# Table of band gap, ionisation energy and electron affinity for films with (100) faces

Below are the band gap, ionisation energy and electron affinity of 6 films with (100) faces, all calculated with rev-vdW-DF2 in VASP. The crystal structures were relaxed with PBE before these calculations.

| crystal | crystal structure | film | band gap (eV) | ionisation energy (eV) | electron affinity (eV) |
|---|---|---|---|---|---|
| HfO2(100) | P4_2/nmc | 7.2 Å | 3.611 | 6.1 | 2.51 |
| ZrHfO4(100) | Pmmn | 7.2 Å | 3.540 | 6.2 | 2.68 |
| BaBrCl(100) | P4/nmm | 7.4 Å | 4.527 | 7.2 | 2.71 |
| In2SbAs(100) | Pmn2_1 | 4.5 Å | 1.136 | 5.1 | 3.96 |
| TiO2(100) | C2/m | 11.8 Å | 2.756 | 7.7 | 4.99 |
| SnSiO4(100) | Pmn2_1 | 9.0 Å | 0.277 | 6.6 | 6.30 |

SnSiO4(100) has the largest electron affinity in the table, at 6.30 eV, and HfO2(100) the smallest, at 2.51 eV. On the whole, the band gap falls as the electron affinity rises in this table. BaBrCl(100) and HfO2(100) go the other way. The electron affinity is 2.71 eV for BaBrCl(100) and 2.51 eV for HfO2(100), so larger for BaBrCl(100), but the band gap of BaBrCl(100) is larger, 4.527 eV against 3.611 eV.